This section turns to 7 crystals that contain cobalt, whose density and mean nearest-neighbour distance were computed with EAM as implemented in LAMMPS and are listed in the table that follows.

```
crystal,structure,density (g/cm³),mean nearest-neighbour distance (Å)
Co3Ni2Cu3,P2/m,8.9,2.499
FeCo2Ni2Pd3,Pm,10.0,2.569
Fe3Co3Pd,R3,9.0,2.512
CoCu,Pmm2,8.9,2.508
Fe3Co5,Amm2,8.6,2.507
CoNi3Pt2,Cm,14.5,2.514
FeCoNiPt,R3m,12.8,2.516
```

In most cases, a crystal whose density is higher than that of another also has the larger mean nearest-neighbour distance of the two, though some pairs depart from this pattern. The comparison between CoNi3Pt2 and FeCo2Ni2Pd3 does not fit this picture. The density of CoNi3Pt2 is 14.5 g/cm³, higher than the 10.0 g/cm³ of FeCo2Ni2Pd3, but the mean nearest-neighbour distance of CoNi3Pt2 is smaller, at 2.514 Å compared with 2.569 Å.